**Maximum atomic spin moment and band gap on the k-point mesh across a set of crystals of space group R-3m that contain fluorine**

Using VASP with r2SCAN, the maximum atomic spin moment and band gap on the k-point mesh were calculated for 10 crystals of space group R-3m that contain fluorine. The table below shows what came out. The crystal structures used here were relaxed beforehand with a different method, PBE+U. A gap below 0.1 eV counts as zero.

| crystal | max. spin moment of an atom (μB) | gap on the k-point mesh (eV) |
|---|---|---|
| Rb2Ni3PbF12 | 1.8 | 0.53 |
| K2NaCr3F12 | 2.9 | 2.18 |
| Rb2LiCr3F12 | 2.9 | 2.33 |
| Li5CoF8 | 3.2 | 1.00 |
| Rb2Ni3SnF12 | 1.8 | 2.15 |
| Rb2LiFeF6 | 4.3 | 2.35 |
| Rb2Ni3GeF12 | 1.8 | 2.46 |
| Li3CrAg2F8 | 2.9 | 2.83 |
| Cs2TiNi3F12 | 1.8 | 1.43 |
| Cs4CdFe3F12 | 3.7 | 0.00 |

Among these crystals, the band gap on the k-point mesh is largest for Li3CrAg2F8, where it reaches 2.83 eV. It is smallest for Cs4CdFe3F12, at 0.00 eV. It is natural to ask whether the maximum atomic spin moment and the band gap on the k-point mesh are linked. For the crystals in this table, there is no clear sign that they are. A simple series shows a clear trend. In Rb2Ni3GeF12 2.46 eV, Rb2Ni3SnF12 2.15 eV, Rb2Ni3PbF12 0.53 eV, one element is replaced by the next one down its group, and each replacement lowers the band gap on the k-point mesh.